### Results for point defects in crystals that contain oxygen: maximum atomic spin moment, maximum gap near the Fermi level and maximum shift of a host atom

The table below lists maximum atomic spin moment, maximum gap near the Fermi level and maximum shift of a host atom for 13 point defects in crystals that contain oxygen, all calculated with LDA in the unnamed code.

| crystal | crystal structure | defect | max. spin moment of an atom (μB) | max. gap near the Fermi level (eV) | max. shift of a host atom (Å) |
|---|---|---|---|---|---|
| HfMnO3 | R3c | O vacancy, cell of 39 atoms | 3.778 | 0.531 | 0.1 |
| AlGa2InO6 | R3 | In vacancy, cell of 39 atoms | 0.358 | 2.923 | 0.2 |
| Be5CdO6 | Cm | Be vacancy (site 1 of 5), cell of 35 atoms | 0.266 | 2.966 | 0.2 |
| Ba3GeO5 | I4/mcm | Ba vacancy (8-fold site), cell of 35 atoms | 0.493 | 3.689 | 0.2 |
| Li2SiO3 | Cmc2_1 | Li vacancy, cell of 47 atoms | 0.138 | 5.337 | 0.2 |
| AlGaO3 | R3c | Al vacancy, cell of 39 atoms | 0.321 | 4.009 | 0.2 |
| ZrHfO4 | P-4m2 | Hf vacancy, +2.4% biaxial strain in the (001) plane, cell of 47 atoms | 0.514 | 3.446 | 0.3 |
| ZnBe5O6 | Cm | Be vacancy (site 5 of 5), cell of 35 atoms | 0.244 | 4.782 | 0.3 |
| AlInO3 | R3c | Al vacancy, cell of 39 atoms | 0.283 | 2.605 | 0.3 |
| K2TaNbO6 | P4/mmm | O interstitial, cell of 31 atoms | 1.226 | 0.255 | 0.3 |
| InGaZnO4 | R3m | Ga vacancy, cell of 27 atoms | 0.371 | 1.542 | 0.4 |
| La3LuO6 | Cm | La vacancy (site 3 of 3), cell of 29 atoms | 0.356 | 3.754 | 0.6 |
| SiO2 | P3_121 | H interstitial, cell of 28 atoms | 0.074 | 3.736 | 0.7 |

There is a clear tendency in the table for a larger maximum atomic spin moment to come with a smaller maximum gap near the Fermi level. The tendency does not hold for the Ba vacancy in Ba3GeO5 compared with the Al vacancy in AlInO3. Although the maximum atomic spin moment of the Ba vacancy in Ba3GeO5 is larger, at 0.493 μB against 0.283 μB, its maximum gap near the Fermi level of 3.689 eV is larger than the 2.605 eV of the Al vacancy in AlInO3. The Be vacancy in Be5CdO6 and the La vacancy in La3LuO6 form one more exception. Although the La vacancy in La3LuO6 has the larger maximum atomic spin moment (0.356 μB, compared with 0.266 μB for the Be vacancy in Be5CdO6), the maximum gap near the Fermi level of the La vacancy in La3LuO6 is larger, at 3.754 eV against 2.966 eV.